Listed below are the electron affinity and ionisation energy of 8 films with (11-20) faces. All values were calculated with HSE06@PBE in GPAW. Structural relaxation was carried out beforehand with PBEsol.

<table>
<tr><th>crystal</th><th>crystal structure</th><th>film</th><th>electron affinity (eV)</th><th>ionisation energy (eV)</th></tr>
<tr><td>SnC(11-20)</td><td>wurtzite</td><td>3.5 Å, H-capped</td><td>1.39</td><td>6.00</td></tr>
<tr><td>Al2CS(11-20)</td><td>P3m1</td><td>6.9 Å</td><td>3.01</td><td>5.45</td></tr>
<tr><td>KBiS2(11-20)</td><td>R-3m</td><td>6.1 Å</td><td>3.24</td><td>4.60</td></tr>
<tr><td>NaSbTeSe(11-20)</td><td>R3m</td><td>8.4 Å</td><td>3.27</td><td>4.74</td></tr>
<tr><td>CdZnS2(11-20)</td><td>P3m1</td><td>3.9 Å</td><td>3.28</td><td>7.02</td></tr>
<tr><td>AlBiO3(11-20)</td><td>R3c</td><td>8.0 Å</td><td>3.32</td><td>6.58</td></tr>
<tr><td>MgZnO2(11-20)</td><td>P3m1</td><td>9.8 Å</td><td>3.38</td><td>7.24</td></tr>
<tr><td>MgCd2O3(11-20)</td><td>P3m1</td><td>6.9 Å</td><td>4.50</td><td>6.86</td></tr>
</table>

A larger electron affinity mostly goes with a higher ionisation energy. Compared with SnC(11-20), KBiS2(11-20) has the larger electron affinity (3.24 eV against 1.39 eV), yet its ionisation energy is lower, at 4.60 eV against 6.00 eV.